For 8 crystals that contain rubidium we calculated the elastic constant C44, Poisson's ratio and elastic constant C12 with PBE, using VASP 6.6.1. The results are collected in the table below. Whether all of these crystals can be made is not something these calculations show, and a few exist only on paper.

```
crystal	structure	C44 (GPa)	Poisson's ratio	C12 (GPa)
RbKBr2	P4/mmm	3.09	0.307	4
CsRb3H2Br2	I4/mmm	4.49	0.259	5
CsRbH2	R-3m	8.40	0.203	5
CsRbSnI6	F-43m	4.63	0.299	6
CsRbSnBr6	F-43m	5.21	0.284	6
CsRbAu2	Heusler	5.72	0.266	7
CsRbSnCl6	F-43m	5.48	0.282	7
RbScCdN2	P-4m2	2.83	0.330	56
```

The highest Poisson's ratio in the table belongs to RbScCdN2, and the lowest Poisson's ratio belongs to CsRbH2. In most rows, a higher Poisson's ratio is paired with a lower elastic constant C44. Treat this as a tendency, not a rule. A counterexample: CsRbSnBr6 (Poisson's ratio 0.284, elastic constant C44 5.21 GPa) and CsRb3H2Br2 (Poisson's ratio 0.259, elastic constant C44 4.49 GPa). The Poisson's ratio of CsRbSnBr6 is higher, yet its elastic constant C44 is higher. The series CsRbSnCl6 0.282, CsRbSnBr6 0.284, CsRbSnI6 0.299 replaces a single element by the next one down its group, and each replacement raises the Poisson's ratio.